The values in this table come from PET-OMAD-S+D3(BJ) calculations in UPET and cover the density and lattice parameter a of 10 crystals of space group P3m1 that contain carbon. The formula alone fixes the mean atomic mass, so this column is not a calculated result.

```
crystal    density (g/cm³)  mean atomic mass (u)  a (Å)
TiSi3C4                3.5                    23   3.11
TiSiC2                 3.7                    25   3.17
Si7GeC8                3.7                    23   3.08
Si2GeC3                4.3                    27   3.11
Si4SnC5                4.3                    29   3.15
Si2SnC3                4.9                    35   3.22
HfSi5C6                4.9                    33   3.12
HfTiSi4C6              5.0                    34   3.16
Si2PbC3                6.6                    50   3.25
HfSiC2                 7.5                    58   3.28
```

Crystals with a larger lattice parameter a mostly have a higher mean atomic mass as well. Counter to this tendency, the mean atomic mass of TiSiC2 (25 u) is lower than that of HfSi5C6 (33 u), even though the lattice parameter a of TiSiC2 is larger (3.17 Å vs 3.12 Å). Si7GeC8 marks the lower end of the lattice parameter a values with 3.08 Å, and HfSiC2 the upper end with 3.28 Å.